### Calculated elastic constant C12 and formation energy for crystals that contain calcium

Listed here are 9 crystals that contain calcium together with their elastic constant C12 and formation energy, each obtained from a MACE-MPA-0 calculation in MACE.

```
crystal,structure,C12 (GPa),formation energy (eV/atom)
SrCaHf2O6,Fm-3m,80.2,-3.46
CaSc2SnO6,R3,119.1,-3.01
SrCaNb2O6,P4/mmm,97.8,-2.86
CaLi2SiO4,P3_121,38.6,-2.82
CaCdO2,P4/mmm,66.6,-2.14
CaZnCd2O4,P3m1,80.2,-1.67
Ca6SiBiN2,Fm-3m,28.2,-0.84
NaCaSb,P4/nmm,4.7,-0.67
CaMg4Sc,F-43m,23.7,-0.01
```

There is a broad tendency for the elastic constant C12 to move opposite to the formation energy, so that a higher formation energy mostly comes with a lower elastic constant C12. Compare CaZnCd2O4 with CaLi2SiO4. The former has the higher formation energy, -1.67 eV/atom against -2.82 eV/atom, but its elastic constant C12 is higher, 80.2 GPa against 38.6 GPa.